# Computed band gap, maximum zone-centre phonon frequency without LO shift, mean nearest-neighbour distance and formation energy across crystals that contain beryllium

I run PBE calculations in the unnamed code for 19 crystals that contain beryllium, and the table shows the resulting band gap, maximum zone-centre phonon frequency without LO shift, mean nearest-neighbour distance and formation energy.

| crystal | structure | band gap (eV) | max. phonon at Γ, no LO shift (cm⁻¹) | mean nearest-neighbour distance (Å) | formation energy (eV/atom) |
|---|---|---|---|---|---|
| Be12Pt | I4/mmm | 0.000 | 841.3 | 2.16 | -0.0949 |
| Be3CuO4 | Amm2 | 0.000 | 828.2 | 1.67 | -2.0281 |
| ZnBe3Se3S | R3m | 2.643 | 552.1 | 2.22 | -0.7956 |
| MgBe3Te2S2 | R3m | 1.755 | 578.0 | 2.31 | -0.7194 |
| RbBe2BO3F2 | R32 | 5.911 | 1269.4 | 1.62 | -2.8340 |
| Be12Ni | I4/mmm | 0.000 | 872.0 | 2.14 | -0.0088 |
| NaBe2BO3F2 | R32 | 5.599 | 1290.5 | 1.59 | -2.7630 |
| HfBeSi | P6_3/mmc | 0.000 | 675.5 | 2.36 | -0.6495 |
| Zn3Be2Te3Se2 | R3m | 0.821 | 520.7 | 2.43 | -0.4921 |
| La2BeSb2Te | P-6m2 | 0.643 | 726.9 | 2.77 | -0.6115 |
| YNbBe2Si2 | P-3m1 | 0.000 | 645.3 | 2.38 | -0.5603 |
| MgBe3O4 | P3m1 | 4.685 | 995.2 | 1.67 | -2.5525 |
| CaBe3O4 | Amm2 | 3.792 | 979.4 | 1.68 | -2.4558 |
| La2BeSb2S | P-6m2 | 0.217 | 735.9 | 2.71 | -0.6517 |
| ZnBeTeSe | P3m1 | 1.308 | 490.3 | 2.36 | -0.5476 |
| BeHgS2 | P4/mmm | 0.000 | 335.4 | 2.57 | 0.0688 |
| BePbS2 | I4/mcm | 0.000 | 471.7 | 2.40 | -0.5582 |
| BeSO4 | F-43m | 6.093 | 1157.1 | 1.50 | -1.7488 |
| Be3HgSeS3 | P3m1 | 1.222 | 616.6 | 2.18 | -0.6640 |

Crystals with a larger band gap mostly have a lower formation energy, though not without exception. Against this tendency, ZnBeTeSe has a larger band gap than Be3CuO4 (1.308 eV against 0.000 eV) and yet a higher formation energy (-0.5476 eV/atom against -2.0281 eV/atom). The crystals that contain oxygen (6 of them) have a mean band gap of 4.347 eV, the others one of 0.662 eV.